# The change in volume per atom, maximum gap near the Fermi level and distance to the site's neighbours of point defects in crystals that contain copper as calculated

Calculations with PBE in VASP supply the change in volume per atom, maximum gap near the Fermi level and distance to the site's neighbours of 20 point defects in crystals that contain copper, and the table collects the results.

| crystal | crystal structure | defect | change in volume (%) | max. gap near the Fermi level (eV) | mean distance to neighbours (Å) |
|---|---|---|---|---|---|
| Na2CuAgO4 | P-1 | N-doped, cell of 24 atoms | 0.548 | 0.599 | 1.915 |
| Cu5Ag3O4 | P2/m | Mg-doped, cell of 24 atoms | 0.019 | 0.366 | 1.917 |
| Cu2S3O12 | R-3 | Zn-doped, cell of 34 atoms | -1.083 | 4.865 | 2.104 |
| CaCuF4 | I4/mcm | S-doped, cell of 24 atoms | 4.233 | 3.253 | 2.136 |
| AlCuO2 | P6_3/mmc | Hg-doped, cell of 32 atoms | 6.464 | 1.243 | 2.210 |
| Cu2O | Pn-3m | 25% F | -2.905 | 0.665 | 2.245 |
| KZrCuS3 | Cmcm | Zn-doped, cell of 36 atoms | 0.774 | 0.817 | 2.321 |
| LaCuSeO | P4/nmm | P-doped, cell of 32 atoms | -0.397 | 1.447 | 2.326 |
| InCuO2 | R-3m | Pb-doped, cell of 28 atoms | 3.405 | 0.669 | 2.343 |
| LiCuO | I4/mmm | Zn-doped, cell of 36 atoms | 1.343 | 0.770 | 2.350 |
| VCu3S4 | P-43m | Sn-doped, cell of 32 atoms | 3.145 | 1.079 | 2.419 |
| LaCuSO | Cmme | 12.5% Mg, +0.5% biaxial strain in the (110) plane | 1.158 | 1.809 | 2.434 |
| Cu3AsS4 | Pmn2_1 | Mg-doped, cell of 32 atoms | 2.539 | 1.059 | 2.470 |
| AlGaCu2S4 | I-4 | Cd-doped, cell of 32 atoms | 1.989 | 1.076 | 2.507 |
| AlCuTe2 | I-42d | Zn-doped, cell of 32 atoms | -0.271 | 1.035 | 2.667 |
| CuSbS2 | Pnma | Sn-doped, cell of 32 atoms | 0.253 | 0.641 | 2.674 |
| Cu3BiS3 | P2_12_12_1 | Pb-doped, cell of 28 atoms | 0.051 | 0.722 | 2.776 |
| GaInCu2S4 | I-4 | Pb-doped, cell of 32 atoms | 5.649 | 0.284 | 2.788 |
| LaCuTeO | P4/nmm | 25% Mg | 4.186 | 1.678 | 2.875 |
| AlCuS2 | I-42d | I-doped, cell of 32 atoms | 3.385 | 1.003 | 2.996 |

The change in volume per atom does not appear to follow the maximum gap near the Fermi level in any clear way for these crystals. The maximum gap near the Fermi level ranges from 0.284 eV for Pb-doped GaInCu2S4 up to 4.865 eV for Zn-doped Cu2S3O12, so these two crystals mark the smallest and the largest maximum gap near the Fermi level in the table. Although Cu2O with 25% F and Pb-doped InCuO2 hardly differ in maximum gap near the Fermi level (0.665 eV and 0.669 eV), they are clearly apart in change in volume per atom, the values being -2.905 % for Cu2O with 25% F and 3.405 % for Pb-doped InCuO2.